Computed change in volume per atom and distance to the site's neighbours of point defects in crystals that contain yttrium

Calculated values of change in volume per atom and distance to the site's neighbours follow for 7 point defects in crystals that contain yttrium. Method: PET-OMat-S. Program: UPET.

| crystal | crystal structure | defect | change in volume (%) | mean distance to neighbours (Å) |
|---|---|---|---|---|
| Y2NiPtBi2 | R3m | Ag-doped, cell of 24 atoms | 2.355 | 2.9583 |
| LaYO3 | P-3m1 | Ba-doped, cell of 30 atoms | 4.152 | 2.7321 |
| Y2O3 | C2/m | P-doped, cell of 30 atoms | 3.759 | 2.7122 |
| YSc2N3 | P-3m1 | Ti-doped, cell of 24 atoms | -1.848 | 2.2064 |
| YSc5N6 | Pmmm | Ti-doped, cell of 24 atoms | -1.799 | 2.1811 |
| BaYCu2O5 | P4/mmm | Li-doped, cell of 36 atoms | -0.271 | 2.0532 |
| Y2Si2O7 | C2/m | B-doped, cell of 33 atoms | -2.155 | 1.5062 |

The distance to the site's neighbours ranges from 1.5062 Å for B-doped Y2Si2O7 to 2.9583 Å for Ag-doped Y2NiPtBi2. In most cases, a larger distance to the site's neighbours goes with a larger change in volume per atom. An exception: Ti-doped YSc2N3 has a larger distance to the site's neighbours than Li-doped BaYCu2O5 (2.2064 Å, 2.0532 Å), but a smaller change in volume per atom (-1.848 %, -0.271 %).